Change in volume per atom and distance to the site's neighbours for a set of bismuth-doped crystals that contain oxygen

The table below lists the change in volume per atom and distance to the site's neighbours of 10 bismuth-doped crystals that contain oxygen, all calculated at the PET-OMat-S level with UPET.

<table>
<tr><th>crystal</th><th>crystal structure</th><th>defect</th><th>change in volume (%)</th><th>mean distance to neighbours (Å)</th></tr>
<tr><td>TiO2</td><td>P4_2/mnm</td><td>Bi-doped, cell of 24 atoms</td><td>9.6</td><td>2.2366</td></tr>
<tr><td>TiNi4SiO8</td><td>F-43m</td><td>Bi-doped, cell of 28 atoms</td><td>6.3</td><td>2.3134</td></tr>
<tr><td>ZrRuO4</td><td>Cmmm</td><td>Bi-doped, cell of 24 atoms</td><td>5.2</td><td>2.2384</td></tr>
<tr><td>Hf2SiGeO8</td><td>I-4</td><td>Bi-doped, cell of 24 atoms</td><td>4.3</td><td>2.3380</td></tr>
<tr><td>MgZnGe2O6</td><td>R3</td><td>Bi-doped, cell of 40 atoms</td><td>3.8</td><td>2.2584</td></tr>
<tr><td>HfO2</td><td>P4_2/nmc</td><td>Bi-doped, cell of 48 atoms</td><td>2.3</td><td>2.2840</td></tr>
<tr><td>ZrMn2SnO6</td><td>R3</td><td>Bi-doped, cell of 40 atoms</td><td>2.2</td><td>2.3312</td></tr>
<tr><td>In2Si2O7</td><td>C2/m</td><td>Bi-doped, cell of 33 atoms</td><td>1.9</td><td>2.3795</td></tr>
<tr><td>NbP2O7</td><td>Pa-3</td><td>Bi-doped, cell of 40 atoms</td><td>1.2</td><td>2.3309</td></tr>
<tr><td>Sr3HfTi2O9</td><td>P4/mmm</td><td>Bi-doped, cell of 30 atoms</td><td>0.1</td><td>2.7890</td></tr>
</table>

On the whole, crystals with a larger distance to the site's neighbours have a smaller change in volume per atom, though the tendency is not without exceptions. The tendency does not hold for Bi-doped TiNi4SiO8 and Bi-doped MgZnGe2O6. Although the distance to the site's neighbours of Bi-doped TiNi4SiO8 is larger (2.3134 Å as against 2.2584 Å), its change in volume per atom of 6.3 % is larger than the 3.8 % of Bi-doped MgZnGe2O6. No crystal in the table exceeds Bi-doped Sr3HfTi2O9 in distance to the site's neighbours (2.7890 Å), and none falls below Bi-doped TiO2 (2.2366 Å). Consider Bi-doped TiO2 and Bi-doped ZrRuO4. Their distances to the site's neighbours are nearly equal, 2.2366 Å against 2.2384 Å, whereas their changes in volume per atom, 9.6 % against 5.2 %, are not.